Table: maximum atomic spin moment and electron affinity, single layers

Below are 7 single layers with their maximum atomic spin moment and electron affinity. All values were calculated in VASP 6.6.1 at the HSEsol level. The crystal structures used here come from relaxations done with PBE.

| crystal | max. spin moment of an atom (μB) | electron affinity (eV) |
|---|---|---|
| CrI3 | 3.2 | 4.478 |
| V2WMoO10 | 1.0 | 5.117 |
| MnPtSe2S2 | 3.6 | 5.439 |
| CrBr3 | 3.1 | 4.602 |
| CrCl3 | 3.0 | 4.575 |
| CoCl2 | 2.7 | 4.186 |
| CuF2 | 0.8 | 5.375 |

Of all entries, MnPtSe2S2 shows the largest electron affinity (5.439 eV) and CoCl2 the smallest (4.186 eV). No clear trend links the electron affinity to the maximum atomic spin moment here. Split by whether they contain chromium: 3 crystals do, with a mean electron affinity of 4.552 eV, and the rest average 5.029 eV.